**Mean nearest-neighbour distance and surface energy across films that contain lanthanum**

For 17 films that contain lanthanum, the table gives mean nearest-neighbour distance and surface energy. Everything in it was computed with PET-OMat-S in UPET.

| crystal | crystal structure | film | mean nearest-neighbour distance (Å) | surface energy (J/m²) |
|---|---|---|---|---|
| LaRu2P2(101) | I4/mmm | 11.3 Å | 2.482 | 1.48 |
| La5As4P(010) | Immm | 12.2 Å | 3.010 | 0.56 |
| LaI(11-20) | NiAs type | 9.9 Å | 3.269 | 0.47 |
| LaTi2TaO8(100) | I-4m2 | 7.1 Å | 1.878 | 0.17 |
| LaCu2Ge2(100) | I4/mmm | 4.2 Å | 2.556 | 1.20 |
| LaRhGe3(100) | I4mm | 4.4 Å | 2.621 | 0.91 |
| La2SO2(11-20) | P-3m1 | 8.0 Å | 2.422 | 0.81 |
| La2BiSb(11-20) | R-3m | 9.2 Å | 3.187 | 0.83 |
| LaY(10-10) | R-3m | 6.4 Å | 3.409 | 0.77 |
| SrLaI4(001) | C2/c | 9.3 Å | 3.272 | 0.23 |
| LaAsO3(001) | P2_1/m | 6.1 Å | 1.935 | 0.37 |
| LaTiGe2(001) | Cmcm | 10.4 Å | 2.737 | 1.16 |
| LaCoCuGe2(100) | I-4m2 | 4.1 Å | 2.392 | 1.06 |
| LaCuGe(11-20) | P6_3/mmc | 4.3 Å | 2.612 | 1.13 |
| SrLaPd4As4(010) | C2/m | 6.5 Å | 2.634 | 0.76 |
| LaGaSb2(110) | C222_1 | 8.5 Å | 2.882 | 0.74 |
| LaZnNi(10-10) | P-62m | 18.9 Å | 2.723 | 1.02 |

At the top end for mean nearest-neighbour distance is LaY(10-10) with 3.409 Å. At the bottom is LaTi2TaO8(100) with 1.878 Å. As far as this table goes, the mean nearest-neighbour distance doesn't follow the surface energy in any consistent way. Compare LaY(10-10) (surface energy 0.77 J/m², mean nearest-neighbour distance 3.409 Å) with SrLaPd4As4(010) (surface energy 0.76 J/m², mean nearest-neighbour distance 2.634 Å): close in the first, clearly apart in the second.